The outward shift of the neighbours and maximum shift of a host atom shown in the table for 6 silver vacancies in crystals that contain tellurium are not measured but computed, using r2SCAN as implemented in the unnamed plane-wave code.

| crystal | crystal structure | defect | mean outward shift of neighbours (Å) | max. shift of a host atom (Å) |
|---|---|---|---|---|
| CuAgHgGeTe4 | I-4 | Ag vacancy, cell of 31 atoms | -0.19 | 0.213 |
| Ag6TeO6 | R-3 | Ag vacancy, cell of 25 atoms | 0.00 | 0.791 |
| CdAg2GeTe4 | I-4 | Ag vacancy (site 1 of 2), cell of 31 atoms | -0.25 | 0.277 |
| Ga2Ag2Te3S | C2 | Ag vacancy, cell of 31 atoms | -0.17 | 0.239 |
| Ag2Te | P2_1/c | Ag vacancy (10-fold site), cell of 23 atoms | -0.05 | 0.210 |
| AgInTe2 | P-4m2 | Ag vacancy, cell of 31 atoms | -0.20 | 0.216 |

No clear trend emerges when the maximum shift of a host atom is set against the outward shift of the neighbours for the crystals listed here. Of all the crystals in the table, the Ag vacancy in Ag6TeO6 has the largest outward shift of the neighbours, at 0.00 Å, whereas the Ag vacancy in CdAg2GeTe4 has the smallest outward shift of the neighbours, at -0.25 Å.